### Bulk modulus, formation energy, mean nearest-neighbour distance and Young's modulus of crystals that contain lead

The table holds calculated bulk modulus, formation energy, mean nearest-neighbour distance and Young's modulus for 11 crystals that contain lead. The method was MACE-MPA-0, and the program was MACE.

<table>
<tr><th>crystal</th><th>bulk modulus (GPa)</th><th>formation energy (eV/atom)</th><th>mean nearest-neighbour distance (Å)</th><th>Young's modulus (GPa)</th></tr>
<tr><td>Pb5Te4Se (R-3m)</td><td>39.38</td><td>-0.456</td><td>3.24</td><td>53.11</td></tr>
<tr><td>Pb6Te2Se3S (P3m1)</td><td>42.01</td><td>-0.512</td><td>3.14</td><td>54.81</td></tr>
<tr><td>CdPbSe2 (R-3m)</td><td>49.37</td><td>-0.525</td><td>2.94</td><td>51.71</td></tr>
<tr><td>BaSr2PbO (P4/mmm)</td><td>41.23</td><td>-1.462</td><td>2.86</td><td>68.84</td></tr>
<tr><td>Ba2CaPbO (P4/mmm)</td><td>39.24</td><td>-1.422</td><td>2.86</td><td>57.70</td></tr>
<tr><td>Hf4ZnPbC2 (P-6m2)</td><td>128.85</td><td>-0.655</td><td>2.46</td><td>190.41</td></tr>
<tr><td>Cu2GePbSe2S2 (C2)</td><td>44.22</td><td>-0.305</td><td>2.39</td><td>27.58</td></tr>
<tr><td>Sn3Pb2C5 (C2)</td><td>81.17</td><td>1.018</td><td>2.21</td><td>101.75</td></tr>
<tr><td>Zr3Sn2Pb5O15 (R3m)</td><td>112.30</td><td>-2.172</td><td>2.14</td><td>104.08</td></tr>
<tr><td>HfTi2Pb3O9 (P-3m1)</td><td>128.18</td><td>-2.528</td><td>2.12</td><td>191.68</td></tr>
<tr><td>NbPbAsO6 (P312)</td><td>93.93</td><td>-1.916</td><td>1.97</td><td>101.23</td></tr>
</table>

The bulk modulus ranges from 39.24 GPa for Ba2CaPbO to 128.85 GPa for Hf4ZnPbC2. As a rule, the Young's modulus is higher in the crystals whose bulk modulus is higher. The rule is not strict.

Compare Cu2GePbSe2S2 and Ba2CaPbO. The bulk modulus is higher for Cu2GePbSe2S2, 44.22 GPa against 39.24 GPa. Still, the Young's modulus of Cu2GePbSe2S2 is lower, 27.58 GPa against 57.70 GPa. The mean bulk modulus is 43.74 GPa for the 4 crystals that contain selenium. For the others it is 89.27 GPa.